**Computed substitution energy, distance to the site's neighbours and change in volume per atom of lead-doped crystals that contain nitrogen**

Here are substitution energy, distance to the site's neighbours and change in volume per atom for 9 lead-doped crystals that contain nitrogen. The calculations used PET-OMAD-S and were carried out in UPET 0.3.1.

| crystal | crystal structure | defect | substitution energy (eV) | mean distance to neighbours (Å) | change in volume (%) |
|---|---|---|---|---|---|
| Hf2Ti6CN7 | I4/mmm | Pb-doped, cell of 32 atoms | 8.247 | 2.3470 | 4.3 |
| TiNb3N4 | Imm2 | Pb-doped, cell of 32 atoms | 7.079 | 2.4167 | 3.4 |
| TaNbN2 | Pmma | Pb-doped, cell of 32 atoms | 6.038 | 2.3880 | 2.8 |
| TiNbCN | P4/mmm | Pb-doped, cell of 32 atoms | 7.634 | 2.2655 | 2.6 |
| TaNbCN | Pmm2 | Pb-doped, cell of 32 atoms | 5.638 | 2.4732 | 2.5 |
| Sc2AlN3 | Immm | Pb-doped, cell of 30 atoms | 7.468 | 2.2886 | 2.2 |
| ScInN2 | P4/mmm | Pb-doped, cell of 32 atoms | 6.236 | 2.3717 | 1.9 |
| AlIn5N6 | P3m1 | Pb-doped, cell of 36 atoms | 1.769 | 2.1866 | 0.8 |
| GaInN2 | P-4m2 | Pb-doped, −0.5% biaxial strain in the (001) plane, cell of 32 atoms | 1.845 | 2.1790 | 0.6 |

Crystals with a larger change in volume per atom mostly have a higher substitution energy as well. Pb-doped TaNbN2 and Pb-doped Sc2AlN3 are one exception to this. The change in volume per atom of Pb-doped TaNbN2 is larger (2.8 % against 2.2 %). Its substitution energy is lower (6.038 eV against 7.468 eV).

Pb-doped TiNb3N4 and Pb-doped TiNbCN are a further exception. Pb-doped TiNb3N4 has the larger change in volume per atom, at 3.4 % against 2.6 %. Its substitution energy is still lower, at 7.079 eV against 7.634 eV. The mean change in volume per atom is 1.1 % for the 3 crystals that contain indium. For the remaining crystals it is 3.0 %. The change in volume per atom ranges from 0.6 % for Pb-doped GaInN2 to 4.3 % for Pb-doped Hf2Ti6CN7. Each defect energy assumes exchange of atoms with the pure elements. No charged defects are considered.